**Point defects in crystals that contain silver and their maximum gap near the Fermi level and maximum shift of a host atom**

Here we collect 7 point defects in crystals that contain silver. For each one the table gives the maximum gap near the Fermi level and maximum shift of a host atom, calculated with GFN1-xTB using tblite 0.8.0.

```
crystal      crystal structure                                                                      defect  max. gap near the Fermi level (eV)  max. shift of a host atom (Å)
CuAg3I4                  P-43m                                                Cu vacancy, cell of 31 atoms                               2.866                          0.038
Cu3AgBr4                 P-42m  Cu-on-Ag antisite, −2% biaxial strain in the (001) plane, cell of 32 atoms                               2.057                          0.196
AgBr                 rock salt                                                Br vacancy, cell of 31 atoms                               1.720                          0.823
NaAg3Br2Cl2               P4mm                        Cl vacancy (next to 2 Ag and 4 Na), cell of 31 atoms                               1.696                          0.597
Ag4Br3Cl                 Pm-3m                                            H interstitial, cell of 33 atoms                               1.682                          1.006
Ag2BrCl                   R-3m      Br vacancy, −1.5% biaxial strain in the (0001) plane, cell of 27 atoms                               1.331                          0.880
AgCl                      Immm    Ag interstitial, +3% biaxial strain in the (110) plane, cell of 33 atoms                               1.294                          0.873
```

Among these crystals, the Cu vacancy in CuAg3I4 has the largest maximum gap near the Fermi level (2.866 eV) and the Ag interstitial in AgCl the smallest (1.294 eV). If you compare pairs of crystals, the one with the larger maximum gap near the Fermi level mostly has the smaller maximum shift of a host atom. Compare the H interstitial in Ag4Br3Cl with the Ag interstitial in AgCl: the H interstitial in Ag4Br3Cl has a larger maximum gap near the Fermi level (1.682 eV versus 1.294 eV), and still its maximum shift of a host atom of 1.006 Å is larger than the 0.873 Å of the Ag interstitial in AgCl. Compare the Cl vacancy in NaAg3Br2Cl2 and the H interstitial in Ag4Br3Cl. Their maximum gap near the Fermi level is close (1.696 eV versus 1.682 eV), while their maximum shift of a host atom is not (0.597 Å versus 1.006 Å).